This table collects mean nearest-neighbour distance, minimum optical phonon frequency and maximum zone-centre phonon frequency without LO shift for 10 crystals of space group C2/m, each calculated with MACE-MPA-0 in MACE 0.3.16.

```
crystal    mean nearest-neighbour distance (Å)  min. optical phonon at Γ (cm⁻¹)  max. phonon at Γ, no LO shift (cm⁻¹)
TiNb3O8                                   2.02                             -153                                546.49
NaMnO2                                    2.08                              159                                527.17
Y2ScAg3O6                                 2.14                               39                                553.85
Ba2LaSbO6                                 2.21                               18                                682.45
Ta2Nb3C5                                  2.23                              106                                649.34
Zr4Nb2N3                                  2.24                              121                                495.09
BaCa3O4                                   2.41                               98                                442.77
Al3Ni2Cu2                                 2.49                              115                                373.65
TaMo7                                     2.74                              146                                243.76
Pb6Se5S                                   3.06                               26                                165.23
```

Maximum zone-centre phonon frequency without LO shift ranges from 165.23 cm⁻¹ for Pb6Se5S up to 682.45 cm⁻¹ for Ba2LaSbO6. Crystals with a higher maximum zone-centre phonon frequency without LO shift mostly have a smaller mean nearest-neighbour distance. Compare Ba2LaSbO6 with TiNb3O8. Ba2LaSbO6 has the higher maximum zone-centre phonon frequency without LO shift, 682.45 cm⁻¹ against 546.49 cm⁻¹, and still its mean nearest-neighbour distance of 2.21 Å is larger than the 2.02 Å of TiNb3O8. Negative entries in the phonon table stand for imaginary frequencies. Any imaginary frequency means the structure is not stable in this form.